**Computed lattice parameter c and volume per atom of crystals with the rutile structure**

We computed lattice parameter c and volume per atom with optB88-vdW in CP2K for 11 crystals with the rutile structure, and the table gives the results.

| crystal | c (Å) | volume per atom (Å³) |
|---|---|---|
| OsSe2 | 3.9135 | 21.202 |
| OsS2 | 3.7021 | 17.828 |
| PdF2 | 3.5581 | 14.002 |
| SnO2 | 3.2617 | 12.664 |
| HfO2 | 3.2178 | 12.465 |
| OsO2 | 3.2112 | 10.829 |
| IrO2 | 3.1826 | 10.812 |
| RuO2 | 3.1410 | 10.720 |
| MgF2 | 3.1308 | 11.390 |
| WO2 | 2.7017 | 11.113 |
| SiO2 | 2.6870 | 7.942 |

Of all entries, OsSe2 has the largest volume per atom, at 21.202 Å³, and SiO2 the smallest, at 7.942 Å³. The lattice parameter c and the volume per atom tend to go up together: where the lattice parameter c is larger, the volume per atom is mostly larger as well. Look at OsO2 and MgF2 to see that the rule is not strict: OsO2 has a larger lattice parameter c (3.2112 Å against 3.1308 Å), but a smaller volume per atom (10.829 Å³ against 11.390 Å³). Taking the 3 crystals that contain osmium on their own gives a mean volume per atom of 16.620 Å³, against 11.389 Å³ for the others. Here the volume per atom increases step by step as one element moves down its group: OsO2 10.829 Å³, OsS2 17.828 Å³, OsSe2 21.202 Å³.